I ran WC calculations in SIESTA for 11 crystals of space group I4/mmm and collected their band gap and Poisson's ratio in the table below.

\begin{tabular}{lrr}
\hline
crystal & band gap (eV) & Poisson's ratio \\
\hline
BaCu2Se2 & 0.38 & 0.34 \\
WSi2 & 0.00 & 0.16 \\
Na & 0.00 & 0.31 \\
BaLi2Se2 & 1.61 & 0.25 \\
BaAg2Se2 & 0.71 & 0.32 \\
Cu5Ag3 & 0.00 & 0.35 \\
Zr2N2O & 1.50 & 0.39 \\
BaAu2Se2 & 0.00 & 0.37 \\
Sn & 0.00 & 0.38 \\
In & 0.00 & 0.46 \\
NbSi2 & 0.00 & 0.20 \\
\hline
\end{tabular}

There is no clear tendency linking Poisson's ratio and band gap among these entries. Going down the group in the series BaCu2Se2 0.34, BaAg2Se2 0.32, BaAu2Se2 0.37, the Poisson's ratio neither rises nor falls all the way. Of all entries, In comes out with the highest Poisson's ratio (0.46). The lowest Poisson's ratio is that of WSi2, at 0.16.